## Table of gap between filled and empty levels and maximum atomic spin moment for point defects in crystals that contain oxygen

The values in the following table are gap between filled and empty levels and maximum atomic spin moment for 8 point defects in crystals that contain oxygen, all computed with LDA in CP2K 2026.2. Structural relaxation was done beforehand with PBE.

```
crystal    crystal structure                               defect  gap between filled and empty levels (eV)  max. spin moment of an atom (μB)
TiMnO3                   R-3           Sb-doped, cell of 40 atoms                                      0.17                               4.6
ScCrO3                   R3c  Sc-on-Cr antisite, cell of 40 atoms                                      1.19                               3.0
InNi2SbO6                 R3                               25% Zn                                      0.00                               1.5
LaAgO2                  R-3m     O interstitial, cell of 29 atoms                                      0.52                               0.8
ZrO2                  P2_1/c                              12.5% N                                      0.03                               0.7
Sc2O3                   R-3c                               25% Pb                                      0.00                               0.3
In2O3                   Ia-3           Cd-doped, cell of 40 atoms                                      0.00                               0.1
V2ZnO6                    C2         Zn vacancy, cell of 35 atoms                                      0.00                               0.0
```

Crystals with a larger maximum atomic spin moment tend to have a larger gap between filled and empty levels as well, though not in every case. Compare InNi2SbO6 with 25% Zn and ZrO2 with 12.5% N: maximum atomic spin moment 1.5 μB and 0.7 μB, gap between filled and empty levels 0.00 eV and 0.03 eV. Here the crystal with the larger maximum atomic spin moment has the smaller gap between filled and empty levels, against the trend.